The table below lists the elastic constant C33, elastic constant C13 and minimum optical phonon frequency of 7 crystals that contain nickel, all calculated with EAM in LAMMPS.

| crystal | structure | C33 (GPa) | C13 (GPa) | min. optical phonon at Γ (cm⁻¹) |
|---|---|---|---|---|
| Al5CoNi4 | P4/m | 207.56 | 137.77 | 130.99 |
| Co6NiPt | P4/mmm | 217.10 | 161.62 | 110.32 |
| Ni6PdPt | P4/mmm | 239.93 | 164.63 | 105.54 |
| Co2NiCu | P-6m2 | 282.79 | 85.27 | 85.14 |
| FeCo2Ni | P-6m2 | 306.27 | 94.07 | 84.64 |
| Fe2CoNi2 | R3m | 294.89 | 77.98 | 69.76 |
| Fe2Ni3 | P-3m1 | 342.35 | 82.43 | 24.87 |

The highest minimum optical phonon frequency in this table is that of Al5CoNi4, 130.99 cm⁻¹, while the lowest is that of Fe2Ni3, 24.87 cm⁻¹. In most cases, a crystal whose minimum optical phonon frequency is higher has a lower elastic constant C33.

Compared with Fe2CoNi2, FeCo2Ni has the higher minimum optical phonon frequency (84.64 cm⁻¹ against 69.76 cm⁻¹), yet its elastic constant C33 of 306.27 GPa is higher than the 294.89 GPa of Fe2CoNi2. If we pick out the 3 crystals that contain iron, their average minimum optical phonon frequency is 59.76 cm⁻¹. For the others, it is 108.00 cm⁻¹.